Point defects in crystals that contain oxygen and their distance to the site's neighbours and gap between filled and empty levels

This update covers 8 point defects in crystals that contain oxygen, with the distance to the site's neighbours and gap between filled and empty levels of each calculated with PBEsol+U in SIESTA.

\begin{tabular}{lrrrr}
\hline
crystal & crystal structure & defect & mean distance to neighbours (Å) & gap between filled and empty levels (eV) \\
\hline
Zr2N2O & Immm & 10\% V, +3\% biaxial strain in the (100) plane & 2.0049 & 1.4 \\
Li4H3BrO3 & P2\_1/m & 12.5\% Co & 2.1265 & 0.7 \\
CsCuO2 & Cmcm & 12.5\% Zn & 1.9082 & 0.4 \\
CdTiO3 & R-3 & 8.33\% N & 2.0142 & 0.3 \\
ZrHf2TiO8 & Pmm2 & 6.25\% N & 2.1256 & 0.1 \\
InCuO2 & P6\_3/mmc & Cd-doped, cell of 32 atoms & 2.2784 & 0.0 \\
Li2Ti6O13 & C2/m & 7.69\% N & 2.0733 & 0.0 \\
TiO2 & I4\_1/amd & Al-doped, +2.4\% biaxial strain in the (001) plane, cell of 24 atoms & 1.7723 & 0.0 \\
\hline
\end{tabular}

Compare Zr2N2O with 10% V and CdTiO3 with 8.33% N. Their distance to the site's neighbours values, 2.0049 Å and 2.0142 Å, are nearly equal, whereas their gap between filled and empty levels values, 1.4 eV and 0.3 eV, are clearly apart. As far as this table goes, the distance to the site's neighbours and the gap between filled and empty levels look unrelated.